# Poisson's ratio, Debye temperature and volume per atom of crystals that contain silicon

Here are 18 crystals that contain silicon with their Poisson's ratio, Debye temperature and volume per atom. The values come from PET-OMat-S calculations run in UPET. Mean atomic mass is listed for reference. It follows from the formula.

```
crystal       structure  Poisson's ratio  elastic Debye temperature (K)  volume per atom (Å³)  mean atomic mass (u)
SiC           NiAs type             0.27                          961.2                   8.5                    20
MgZn3Si4N8           P1             0.24                          771.6                  10.6                    28
Si11Ge             C222             0.31                          470.1                  15.6                    32
Ti2SiN             R-3m             0.39                          429.1                  12.6                    34
WSi4C5              R3m             0.24                          734.1                  11.0                    36
FeSi              P2_13             0.24                          692.9                  11.0                    42
Ti2ZnSi            Pmmm             0.34                          396.2                  15.0                    47
ZrHfTi4V2Si8       Cmmm             0.34                          399.3                  15.1                    49
Zr2TiNiSi4           Pm             0.32                          424.9                  15.6                    50
Zr3NiSi4             Pm             0.32                          382.2                  16.6                    56
Ni4SiGe3         Pmn2_1             0.33                          378.2                  13.3                    60
NbWMoSi6           I4mm             0.20                          618.2                  14.0                    60
Ni3PdSiGe          Pmma             0.35                          374.9                  12.6                    64
PdSi          CsCl type             0.45                          205.2                  14.3                    67
HfTi2WSi4            Pm             0.26                          467.2                  15.2                    71
Hf3WSi8            Amm2             0.28                          381.3                  15.8                    79
TaWSi2Ge2            C2             0.27                          408.6                  15.1                    94
SiGe3Pb2           P3m1             0.28                          203.7                  29.4                   110
```

The Debye temperature runs from 203.7 K for SiGe3Pb2 up to 961.2 K for SiC. Mean atomic mass and Debye temperature tend to move in opposite directions here. The crystals with a higher mean atomic mass mostly show a lower Debye temperature. This does not hold for HfTi2WSi4 and Ti2ZnSi, though: the mean atomic mass of HfTi2WSi4 is higher (71 u compared with 47 u), yet its Debye temperature is higher than that of Ti2ZnSi (467.2 K compared with 396.2 K).